**Calculated Young's modulus, elastic constant C12, longitudinal speed of sound and band gap of crystals that contain aluminium**

This table collects calculated Young's modulus, elastic constant C12, longitudinal speed of sound and band gap for 8 crystals that contain aluminium, obtained with optB88-vdW in CP2K. Calculations of this kind do not show whether all of these crystals can be made. Some of them exist only on paper.

| crystal | Young's modulus (GPa) | C12 (GPa) | longitudinal speed of sound (km/s) | band gap (eV) |
|---|---|---|---|---|
| AlIn2Sb2P (I-4m2) | 62.5 | 21.11 | 4.087 | 0.00 |
| AlP (zinc blende) | 125.7 | 59.29 | 8.049 | 1.85 |
| LiAlS2 (R-3m) | 116.3 | 39.06 | 7.127 | 2.57 |
| GaAlSb2 (P-4m2) | 72.4 | 16.63 | 4.278 | 0.30 |
| AlSb (zinc blende) | 75.2 | 34.13 | 4.671 | 1.28 |
| GaAlP2 (P-4m2) | 123.8 | 27.53 | 6.819 | 1.64 |
| AlIn2Sb2As (I-4m2) | 58.3 | 20.39 | 3.881 | 0.00 |
| AlInSbAs (P3m1) | 64.4 | 34.18 | 4.173 | 0.00 |

The elastic constant C12 ranges from 16.63 GPa for GaAlSb2 to 59.29 GPa for AlP. As a tendency, the elastic constant C12 increases with the longitudinal speed of sound. The tendency does not hold for GaAlSb2 and AlIn2Sb2P. Although GaAlSb2 has a higher longitudinal speed of sound, 4.278 km/s against 4.087 km/s, its elastic constant C12 of 16.63 GPa is lower than the 21.11 GPa of AlIn2Sb2P. Another exception concerns GaAlP2 and AlInSbAs. The longitudinal speed of sound of GaAlP2 is higher (6.819 km/s against 4.173 km/s), but its elastic constant C12 is lower (27.53 GPa against 34.18 GPa for AlInSbAs). The mean elastic constant C12 is 25.29 GPa for the 5 crystals that contain antimony and 41.96 GPa for the others.